Substitution energy and distance to the site's neighbours of point defects in crystals that contain sulfur

The values of substitution energy and distance to the site's neighbours in this table are calculated, not measured. They come from PBEsol runs in the unnamed code for 11 point defects in crystals that contain sulfur.

```
crystal,crystal structure,defect,substitution energy (eV),mean distance to neighbours (Å)
Zn5HgSeS5,P3m1,"P-doped, cell of 48 atoms",2.224,2.2978
Cu2ZnSnS4,I-42m,"Cr-doped, cell of 40 atoms",1.287,2.3156
Zn3CdSO3,Pm,"Sb-doped, +1.5% biaxial strain in the (001) plane, cell of 32 atoms",1.052,2.3384
Ga2Ag2TeS3,C2,"P-doped, cell of 32 atoms",1.395,2.3561
ZnCuS2,P3m1,"Ag-doped, +2% biaxial strain in the (0001) plane, cell of 36 atoms",0.502,2.4535
AlAgHg2S4,I-42m,"Cd-doped, cell of 40 atoms",-0.214,2.5489
CdS,wurtzite,"Ge-doped, cell of 36 atoms",1.478,2.5785
Zr2HfTaS8,–,"Lu-doped, sheet, cell of 24 atoms",-0.409,2.6214
AlAgS2,P3m1,"Sn-doped, cell of 36 atoms",2.337,2.6309
Ag2HgSnSe2S2,C2,"Te-doped, cell of 32 atoms",0.292,2.7565
Sn2Pb5Se3S4,C2,"P-doped, cell of 28 atoms",1.309,2.8479
```

In this set, the distance to the site's neighbours does not follow the substitution energy in any clear way. Averaged over the 4 crystals that contain zinc, the distance to the site's neighbours is 2.3513 Å. Averaged over all others, it is 2.6200 Å.

The energies given are for neutral defects. Atoms are taken from or returned to the pure elements.